This data set contains 13 films with (10-11) faces. For each, VASP with PBEsol provides the calculated density of states near the Fermi level, surface energy and mean nearest-neighbour distance.

<table>
<tr><th>crystal</th><th>crystal structure</th><th>film</th><th>DOS within 0.2 eV of the Fermi level (states/eV per atom)</th><th>surface energy (J/m²)</th><th>mean nearest-neighbour distance (Å)</th></tr>
<tr><td>Y(10-11)</td><td>hcp</td><td>13.6 Å</td><td>2.136</td><td>1.08</td><td>3.4050</td></tr>
<tr><td>Bi(10-11)</td><td>R-3m</td><td>7.4 Å</td><td>0.151</td><td>0.32</td><td>3.0820</td></tr>
<tr><td>GeSb2Te4(10-11)</td><td>R-3m</td><td>11.0 Å</td><td>0.260</td><td>0.35</td><td>2.8405</td></tr>
<tr><td>MgAl2(10-11)</td><td>P-3m1</td><td>10.1 Å</td><td>0.460</td><td>0.81</td><td>2.8331</td></tr>
<tr><td>Ag(10-11)</td><td>R-3m</td><td>7.4 Å</td><td>0.284</td><td>1.03</td><td>2.8208</td></tr>
<tr><td>PdIr(10-11)</td><td>R-3m</td><td>4.7 Å</td><td>1.418</td><td>2.35</td><td>2.6084</td></tr>
<tr><td>LaCu2(10-11)</td><td>P6/mmm</td><td>7.9 Å</td><td>0.808</td><td>1.04</td><td>2.6061</td></tr>
<tr><td>PtTe(10-11)</td><td>R-3m</td><td>13.5 Å</td><td>0.542</td><td>0.92</td><td>2.5705</td></tr>
<tr><td>NiTe2(10-11)</td><td>CdI2 type</td><td>11.1 Å</td><td>0.518</td><td>0.48</td><td>2.5136</td></tr>
<tr><td>Ni(10-11)</td><td>hcp</td><td>7.5 Å</td><td>1.996</td><td>2.41</td><td>2.4081</td></tr>
<tr><td>Ni2Pt(10-11)</td><td>P-3m1</td><td>4.3 Å</td><td>1.780</td><td>2.41</td><td>2.3828</td></tr>
<tr><td>Mo2N(10-11)</td><td>R-3m</td><td>12.3 Å</td><td>0.625</td><td>2.60</td><td>2.0952</td></tr>
<tr><td>Ti3O2(10-11)</td><td>R-3c</td><td>8.4 Å</td><td>0.635</td><td>1.98</td><td>1.9981</td></tr>
</table>

A higher density of states near the Fermi level generally goes with a higher surface energy in this table. Y(10-11) breaks the pattern relative to Mo2N(10-11). Its density of states near the Fermi level is higher (2.136 states/eV per atom against 0.625 states/eV per atom), while its surface energy is lower (1.08 J/m² against 2.60 J/m²).

At 2.60 J/m², the surface energy of Mo2N(10-11) is the highest in the table. Bi(10-11) sits at the other end with 0.32 J/m². The mean surface energy is 0.58 J/m² among the 3 crystals that contain tellurium and 1.60 J/m² among the others.